The following 11 films that contain aluminium were calculated with PET-OMat-S, using UPET. For each crystal the table shows the surface energy and mean nearest-neighbour distance.

```
crystal             crystal structure    film  surface energy (J/m²)  mean nearest-neighbour distance (Å)
YAlO3(11-20)                     R-3c  10.6 Å                   1.21                                1.949
TiTaAlC(10-10)                  P-3m1  10.7 Å                   2.67                                2.283
Al2GaP3(010)                     Imm2  17.4 Å                   0.92                                2.367
Al2CuAsSe2(100)                 I-4m2   3.9 Å                   0.42                                2.385
Al3As2P(100)                    I-4m2   9.9 Å                   0.76                                2.411
Al3In2As3P2(11-20)                R3m   8.1 Å                   0.59                                2.435
AlNi(110)                   CsCl type  12.3 Å                   1.57                                2.469
MgAl2Cu(010)                     Cmcm   9.2 Å                   0.94                                2.546
Al2Ga2PdGe(11-20)                 R3m   4.3 Å                   0.72                                2.553
AlWMo(100)                       I4mm   8.1 Å                   2.77                                2.649
TiAl(010)                        C2/m   7.3 Å                   1.84                                2.664
```

Sorting the table by surface energy does not bring the mean nearest-neighbour distance into any recognizable order. Of all the crystals listed, TiAl(010) has the largest mean nearest-neighbour distance, at 2.664 Å. The smallest value belongs to YAlO3(11-20), at 1.949 Å.